Mean nearest-neighbour distance, effective hole mass, density and effective electron mass of crystals of two elements

For 9 crystals of two elements we have calculated the mean nearest-neighbour distance, effective hole mass, density and effective electron mass with SCAN, using VASP, and the results are collected in the following table.

```
crystal    structure  mean nearest-neighbour distance (Å)  hole mass (mₑ)  density (g/cm³)  electron mass (mₑ)
TiO2        I4_1/amd                                 1.93             1.5              3.9               0.619
SnO2          rutile                                 2.06             1.4              6.9               0.210
SiO2          rutile                                 1.76             1.2              4.3               0.442
SnO2        P4_2/nmc                                 2.02             1.1              7.4               0.177
CaS        rock salt                                 2.85             0.5              2.6               0.420
ZnS         wurtzite                                 2.33             0.5              4.2               0.198
CdS         wurtzite                                 2.54             0.4              4.8               0.151
PbS         P6_3/mmc                                 2.87             0.3              6.2               0.291
GaP      zinc blende                                 2.36             0.2              4.1               0.315
```

The largest effective hole mass in the table belongs to TiO2 (1.5 mₑ), the smallest to GaP (0.2 mₑ). A larger mean nearest-neighbour distance mostly goes together with a smaller effective hole mass in this table, although some crystals depart from this.

One departure from the rule is found in CaS, whose mean nearest-neighbour distance of 2.85 Å is larger than the 2.36 Å of GaP, while its effective hole mass of 0.5 mₑ is larger than the 0.2 mₑ of GaP. The 4 crystals that contain oxygen have a mean effective hole mass of 1.3 mₑ, the others one of 0.4 mₑ.